**Table of maximum atomic spin moment and density for crystals of space group P-3m1**

In the table, 13 crystals of space group P-3m1 are listed together with their maximum atomic spin moment and density, obtained from PBEsol calculations performed in VASP 6.6.1. The mean atomic mass listed for each crystal is fixed by its formula rather than computed.

| crystal | max. spin moment of an atom (μB) | density (g/cm³) | mean atomic mass (u) |
|---|---|---|---|
| MnNi9Pt2 | 3.4 | 11.799 | 81.11 |
| Mn9Cu3CN2 | 1.9 | 7.660 | 48.34 |
| Ni3Pd | 0.8 | 10.068 | 70.62 |
| Fe2N | 1.7 | 7.552 | 41.90 |
| Sm2O3 | 5.0 | 8.260 | 69.74 |
| Eu3SO2 | 6.6 | 8.141 | 86.66 |
| Mg4CdCoO6 | 2.6 | 5.107 | 30.38 |
| BaSr2Mn3O9 | 2.6 | 6.165 | 41.42 |
| Ba2CoCuO6 | 0.7 | 6.206 | 49.31 |
| Nd2O3 | 2.8 | 7.737 | 67.30 |
| Mn3Ga2Co6Ge | 2.8 | 9.024 | 60.87 |
| NiAg | 0.6 | 10.111 | 83.28 |
| CeLu2H9 | 0.8 | 8.474 | 41.59 |

The lowest density was calculated for Mg4CdCoO6, 5.107 g/cm³, whereas MnNi9Pt2 reaches the highest density in the set, 11.799 g/cm³. In general, the mean atomic mass is higher where the density is higher. This does not hold for Ni3Pd compared with Eu3SO2. With a higher density, 10.068 g/cm³ versus 8.141 g/cm³, Ni3Pd nonetheless has a lower mean atomic mass, 70.62 u versus 86.66 u. Heavier atoms are found in Eu3SO2 than in Ni3Pd, yet Eu3SO2 has the lower density. The cause is the volume per atom, which is 17.7 Å³ for Eu3SO2 and 11.6 Å³ for Ni3Pd. For CeLu2H9 and Ba2CoCuO6, the tendency is not followed either. CeLu2H9 is found to have the higher density of the two (8.474 g/cm³ and 6.206 g/cm³, respectively), whereas the mean atomic mass calculated for CeLu2H9 (41.59 u) is lower than that calculated for Ba2CoCuO6 (49.31 u). Because the atoms of Ba2CoCuO6 occupy more room (13.2 Å³ per atom against 8.2 Å³ for CeLu2H9), Ba2CoCuO6 is the less dense crystal, its heavier atoms notwithstanding. For the subset of 3 crystals that contain nickel, the average density amounts to 10.659 g/cm³, whereas the other crystals average 7.433 g/cm³.